This table holds calculated density of states near the Fermi level and work function for 12 films that contain aluminium, obtained with PBEsol in VASP.

<table>
<tr><th>crystal</th><th>crystal structure</th><th>film</th><th>DOS within 0.2 eV of the Fermi level (states/eV per atom)</th><th>work function (eV)</th></tr>
<tr><td>YAl(110)</td><td>CsCl type</td><td>7.6 Å</td><td>1.099</td><td>3.72</td></tr>
<tr><td>SrAl2(11-20)</td><td>P6/mmm</td><td>11.6 Å</td><td>0.806</td><td>3.75</td></tr>
<tr><td>MgAl2Cu(001)</td><td>Cmcm</td><td>7.0 Å</td><td>0.410</td><td>3.98</td></tr>
<tr><td>AlCu(11-20)</td><td>R-3m</td><td>5.5 Å</td><td>0.440</td><td>4.06</td></tr>
<tr><td>Zn2Al21Ag5(11-20)</td><td>–</td><td>10 Å, Zn at the surface</td><td>0.453</td><td>4.14</td></tr>
<tr><td>Al3Cu2Ag(110)</td><td>P2/m</td><td>9.5 Å</td><td>0.259</td><td>4.34</td></tr>
<tr><td>Al2CuAg(110)</td><td>Pmmm</td><td>10.2 Å</td><td>0.371</td><td>4.47</td></tr>
<tr><td>AlAg(11-20)</td><td>R-3m</td><td>4.4 Å</td><td>0.652</td><td>4.54</td></tr>
<tr><td>Al2CoAg(110)</td><td>P4mm</td><td>4.5 Å</td><td>0.795</td><td>4.56</td></tr>
<tr><td>Al5Cu3Ru2(100)</td><td>C2/m</td><td>12.1 Å</td><td>0.446</td><td>4.60</td></tr>
<tr><td>Al5Co4Ru(110)</td><td>P4/mmm</td><td>8.1 Å</td><td>0.859</td><td>4.91</td></tr>
<tr><td>AlIr(110)</td><td>–</td><td>11 Å, Al at the surface</td><td>0.325</td><td>5.15</td></tr>
</table>

No clear relation between work function and density of states near the Fermi level showed up in this table. The mean density of states near the Fermi level was 0.385 states/eV per atom for the 5 crystals that contain copper, against 0.713 states/eV per atom for the rest.